## Work function and maximum atomic spin moment for a set of films with (11-20) faces

In this table, 19 films with (11-20) faces appear with their work function and maximum atomic spin moment. None of the numbers were measured. All were calculated with PBE in GPAW. The geometries come from an earlier relaxation with PBEsol.

```
crystal          crystal structure                    film  work function (eV)  max. spin moment of an atom (μB)
VTl2CS(11-20)                P-6m2                   6.9 Å                 3.4                             1.032
FeCo(11-20)                   R-3m                   6.2 Å                 3.5                             2.826
CoCu(11-20)                WC type                   7.4 Å                 3.9                             1.798
Al2CoCu3(11-20)               R-3m                   3.9 Å                 4.0                             1.226
FeCo3Pd2(11-20)                  –  8 Å, Fe at the surface                 4.0                             2.963
Fe2AsI(11-20)                P-6m2                   7.5 Å                 4.2                             2.440
CoAg(11-20)                      –  8 Å, Ag at the surface                 4.2                             1.784
FeNi(11-20)                WC type                   7.4 Å                 4.3                             2.893
Fe2TeSe(11-20)               P-6m2                   5.8 Å                 4.3                             1.670
MnHgTe2(11-20)                 R3m                   9.1 Å                 4.4                             4.227
Co3CuPd2(11-20)                  –  8 Å, Cu at the surface                 4.4                             1.900
FePd(11-20)                   R-3m                   8.0 Å                 4.5                             2.985
CoRh(11-20)                   R-3m                   6.5 Å                 4.5                             1.946
NiCu(11-20)                WC type                   7.4 Å                 4.5                             0.521
Co2Cu3Ru(11-20)                  –  7 Å, Ru at the surface                 4.5                             1.708
Co3Ag2Pd(11-20)                  –  8 Å, Pd at the surface                 4.5                             1.926
CrPtTe2(11-20)               P-3m1                   8.4 Å                 4.6                             2.909
CoCuPt(11-20)                 P3m1                   4.0 Å                 4.8                             1.980
Co3Pd2Pt(11-20)                  –  8 Å, Pt at the surface                 5.0                             1.998
```

Between work function and maximum atomic spin moment there is no evident trend across the listed crystals. At the top end of the maximum atomic spin moment range stands MnHgTe2(11-20) with 4.227 μB. The bottom end is NiCu(11-20) with 0.521 μB.